### Comparing band gap, ionisation energy and electron affinity in films with (110) faces

We calculated the band gap, ionisation energy and electron affinity of 12 films with (110) faces with HSE06, using VASP. The results are shown in the table below. These calculations did not relax the structures themselves. The structures had already been relaxed with r2SCAN.

```
crystal         crystal structure    film  band gap (eV)  ionisation energy (eV)  electron affinity (eV)
HgS(110)              zinc blende  22.9 Å           0.85                     6.1                   5.217
ZnSnAs2(110)                I-42d   6.2 Å           0.60                     5.3                   4.692
ZnO(110)                rock salt  12.1 Å           1.63                     6.2                   4.546
Rb2NaCoF6(110)              Fm-3m   6.1 Å           3.98                     8.4                   4.460
HgSe(110)             zinc blende   6.5 Å           1.42                     5.8                   4.373
GaSb(110)             zinc blende  11.0 Å           1.13                     4.9                   3.753
HgCdTe2(110)               Pmc2_1   4.0 Å           1.98                     5.6                   3.662
CuInS2(110)                 I-42d   3.9 Å           2.46                     6.1                   3.610
PbSe(110)               rock salt  13.2 Å           1.51                     5.0                   3.510
ThPdSn(110)          half-Heusler   9.5 Å           0.45                     3.7                   3.204
YN(110)                 rock salt   8.6 Å           0.74                     3.0                   2.292
NaH(110)                rock salt  10.2 Å           3.85                     4.9                   1.029
```

The electron affinity and the ionisation energy tend to go together here. In most cases, a crystal whose electron affinity is larger also has an ionisation energy that is higher, although there can be exceptions. ZnSnAs2(110) does not follow this pattern. Its electron affinity of 4.692 eV is larger than the 3.610 eV of CuInS2(110), yet its ionisation energy, 5.3 eV, is lower than that of CuInS2(110) (6.1 eV). We find another exception in HgS(110) and Rb2NaCoF6(110). Although the electron affinity is larger for HgS(110) (5.217 eV) than for Rb2NaCoF6(110) (4.460 eV), the ionisation energy of HgS(110), 6.1 eV, is lower than that of Rb2NaCoF6(110), which is 8.4 eV. Rb2NaCoF6(110) and HgSe(110) have nearly the same electron affinity, 4.460 eV and 4.373 eV, but their ionisation energy differs clearly: 8.4 eV against 5.8 eV. Among these crystals, the electron affinity is largest for HgS(110), where it reaches 5.217 eV. It is smallest for NaH(110), at 1.029 eV.